Worked example: change in volume per atom and maximum gap near the Fermi level of point defects in crystals that contain sulfur

Below you will find 10 point defects in crystals that contain sulfur, together with their change in volume per atom and maximum gap near the Fermi level. These numbers were calculated using the unnamed plane-wave code and PBE.

| crystal | crystal structure | defect | change in volume (%) | max. gap near the Fermi level (eV) |
|---|---|---|---|---|
| AlInHgSe2S2 | C2 | Sb-doped, cell of 35 atoms | 1.929 | 1.40 |
| TiSn3S8 | R-3m | Nb-doped, cell of 48 atoms | −0.130 | 0.43 |
| K2MnS2 | Ibam | 12.5% As | 1.512 | 0.51 |
| Ti4SN4O | Cm | C-doped, cell of 30 atoms | 1.373 | 1.00 |
| VS2O8 | R3 | F-doped, cell of 33 atoms | 1.982 | 1.36 |
| Cd5Se4S | Imm2 | 12.5% Br | 3.235 | 0.44 |
| Ge4Te3S | Cm | Sb-doped, cell of 32 atoms | 0.902 | 0.32 |
| ZrSn3S8 | R-3m | Cl-doped, cell of 48 atoms | 0.760 | 0.62 |
| MgS | rock salt | 12.5% As | 2.552 | 1.62 |
| Cd2Hg2SeS3 | R3m | Sb-doped, cell of 32 atoms | 2.062 | 0.26 |

If you compare the maximum gap near the Fermi level with the change in volume per atom, you will not find any clear pattern here. Of the crystals in the table, MgS with 12.5% As has the largest maximum gap near the Fermi level, at 1.62 eV, and Sb-doped Cd2Hg2SeS3 has the smallest, at 0.26 eV.